All values in the following table come from r2SCAN calculations in VASP 6.6.1 and give the volume per atom and degree of spin polarisation near the Fermi level of 10 crystals of three elements.

```
crystal,structure,volume per atom (Å³),degree of spin polarisation (%)
HoPtSb,half-Heusler,23.896,89
LaFeCo,Imma,17.257,48
VPtSi,half-Heusler,16.214,100
YFeCo,Imma,16.087,38
FePd2Pt,Heusler,14.769,37
TiVP2,Imm2,14.407,40
CoCu2Ag2,R3m,13.925,39
Mn2CoPd,P4/mmm,13.413,26
BaVO3,cubic perovskite,12.217,100
VPbO3,cubic perovskite,11.666,100
```

We could not find any clear connection between the volume per atom and the degree of spin polarisation near the Fermi level in these crystals.